The table lists the elastic constant C33, volume per atom, transverse speed of sound and longitudinal speed of sound of 13 crystals that contain copper, calculated with MACE-MPA-0 in MACE 0.3.16.

```
crystal             C33 (GPa)  volume per atom (Å³)  transverse speed of sound (km/s)  longitudinal speed of sound (km/s)
MnNi4Cu3 (I4/mmm)         215                  11.7                             2.957                               5.506
LaYCu2Te2O2 (P4mm)         91                  19.7                             1.985                               4.016
AlCuHg2Se4 (I-4)           55                  26.3                             1.649                               3.353
LiCuPt2O6 (R32)           162                  10.5                             2.330                               5.036
CuBiO3 (R-3c)              78                  14.3                             2.126                               4.072
Co3Cu (P-6m2)             334                  11.2                             2.921                               5.573
NbCuO3 (R-3c)             227                  11.6                             3.160                               6.798
Cu5W (R-3c)               269                  12.6                             2.182                               4.791
AlNiCu (P3m1)             265                  12.4                             2.699                               5.424
Cu5W (P6_322)             274                  12.6                             2.154                               4.787
CuAu (P4/mmm)             141                  15.1                             1.528                               3.507
Ti2CuAg (P4mm)            102                  15.9                             2.358                               4.799
Al4CuPt (P4/mmm)          199                  17.1                             2.618                               5.193
```

Ordered by elastic constant C33, the crystals fall roughly into the reverse order of volume per atom. One departure from this trend concerns Cu5W (P6_322) and LiCuPt2O6. Although the elastic constant C33 of Cu5W (P6_322) is higher (274 GPa versus 162 GPa), its volume per atom is larger (12.6 Å³ versus 10.5 Å³). Al4CuPt and CuBiO3 also break the trend: the elastic constant C33 of Al4CuPt is higher, at 199 GPa compared with 78 GPa, yet its volume per atom is larger, at 17.1 Å³ compared with 14.3 Å³. Among these crystals, the elastic constant C33 is highest for Co3Cu (334 GPa) and lowest for AlCuHg2Se4 (55 GPa).